### Computed values of volume per atom, effective electron mass and minimum direct gap, crystals of space group F-43m

Here you find 13 crystals of space group F-43m, each with its volume per atom, effective electron mass and minimum direct gap. These numbers come from PBE calculations run in Quantum ESPRESSO.

\begin{tabular}{lrrr}
\hline
crystal & volume per atom (Å³) & electron mass (mₑ) & minimum direct gap (eV) \\
\hline
CsRbGeF6 & 20.30 & 0.68 & 5.98 \\
RbClO4 & 20.00 & 0.59 & 5.25 \\
TlClO4 & 19.80 & 0.80 & 4.56 \\
TiSiO4 & 20.93 & 3.82 & 4.25 \\
BaCaYTaO6 & 14.97 & 0.61 & 3.42 \\
Mg4SiSnO8 & 10.74 & 0.33 & 3.07 \\
MgZnGa4O8 & 10.77 & 0.25 & 2.79 \\
CaZrTiPbO6 & 13.17 & 0.67 & 2.53 \\
KNaNbSbO6 & 12.72 & 0.35 & 2.25 \\
MgZnFeH6 & 7.04 & 0.90 & 2.02 \\
SrMgFeH6 & 9.47 & 0.93 & 1.54 \\
MgZnIn4O8 & 13.16 & 0.21 & 1.53 \\
TiAl2Ru & 14.55 & 0.41 & 0.43 \\
\hline
\end{tabular}

Looking at the volume per atom column, the values range from 7.04 Å³ for MgZnFeH6 up to 20.93 Å³ for TiSiO4. Crystals with a larger minimum direct gap mostly have a larger volume per atom as well. Mg4SiSnO8 and TiAl2Ru go against this tendency. With a minimum direct gap of 3.07 eV, Mg4SiSnO8 is above TiAl2Ru (0.43 eV), while the volume per atom of Mg4SiSnO8, 10.74 Å³, is smaller than that of TiAl2Ru, 14.55 Å³. Splitting the table helps here: the 5 crystals that contain magnesium have an average volume per atom of 10.24 Å³, the other crystals one of 17.05 Å³.